Using GPAW with revPBE, I obtained the minimum direct gaps of 17 crystals of two elements, listed in the table below. The structures used here are those obtained from an earlier relaxation with PBE. The mean atomic mass follows from the formula alone and is not a result of the calculations.

| crystal | structure | mean atomic mass (u) | minimum direct gap (eV) |
|---|---|---|---|
| BN | wurtzite | 12 | 8.3 |
| SiO2 | P6_322 | 20 | 6.4 |
| SiO2 | C222_1 | 20 | 6.3 |
| TiO2 | P3_121 | 27 | 3.5 |
| SiC3 | P6_3mc | 16 | 3.4 |
| SiC | P3m1 | 20 | 2.9 |
| BeTe | wurtzite | 68 | 2.9 |
| TiO2 | Pbcn | 27 | 2.7 |
| GeC7 | P-43m | 20 | 2.6 |
| Ta2O5 | Cmmm | 63 | 2.6 |
| TiO2 | Pbca | 27 | 2.4 |
| SnS | Pnma | 75 | 1.1 |
| PbTe | rock salt | 167 | 0.8 |
| Rh2O3 | R-3c | 51 | 0.8 |
| SnSe2 | Fd-3m | 92 | 0.6 |
| SiSn | C2/c | 73 | 0.5 |
| CuBr | zinc blende | 72 | 0.2 |

Crystals with a higher mean atomic mass tend to have a smaller minimum direct gap, although the trend is not without exceptions. The tendency does not hold for BeTe and TiO2 (Pbca). The mean atomic mass of BeTe is higher (68 u, against 27 u for TiO2 (Pbca)). Its minimum direct gap is larger (2.9 eV, against 2.4 eV). The comparison of TiO2 (P3_121) with GeC7 gives another exception. The mean atomic mass of TiO2 (P3_121), 27 u, is higher than the 20 u of GeC7, whereas the minimum direct gap of TiO2 (P3_121), 3.5 eV, is larger than the 2.6 eV of GeC7. The 3 crystals that contain tin have a mean minimum direct gap of 0.7 eV, compared with 3.3 eV for the others.